Crystals that contain antimony compared by band gaps

For 14 crystals that contain antimony, the table gives band gaps. Everything in it was computed with PBE0@PBE in GPAW. Structural relaxation was done separately, with PBEsol, before any of these values were calculated. The mean atomic mass isn't a calculated result. It follows directly from the formula.

```
crystal            mean atomic mass (u)  band gap (eV)
TlSbI4 (Cmmm)                    138.96          1.731
Rb3Sb (P6_3/mmc)                  94.54          1.275
Al4BSb5 (Imm2)                    72.75          1.718
Al4Ga2Sb3As3 (Cm)                 69.79          1.655
AlGaSbP (R3m)                     62.36          1.618
K3Sb (P6_3/mmc)                   59.76          1.631
Al6SbAs5 (P31m)                   54.86          2.749
CdSb2O6 (P-31m)                   50.21          4.038
LaSb3O9 (C222_1)                  49.86          4.102
CaSb2O6 (P-31m)                   42.18          5.397
RbSbF6 (R-3)                      40.15          8.275
AlSbO4 (P3_221)                   35.46          5.270
LiSbF6 (R-3)                      30.34          8.150
Li7SbO6 (R3)                      19.02          6.301
```

Crystals with a larger band gap mostly have a lower mean atomic mass, though not in every case. It doesn't hold for TlSbI4 and AlGaSbP. With 1.731 eV against 1.618 eV, TlSbI4 has the larger band gap of the two, yet its mean atomic mass (138.96 u) is higher than that of AlGaSbP (62.36 u). At the top end for band gap is RbSbF6 with 8.275 eV. At the bottom is Rb3Sb with 1.275 eV.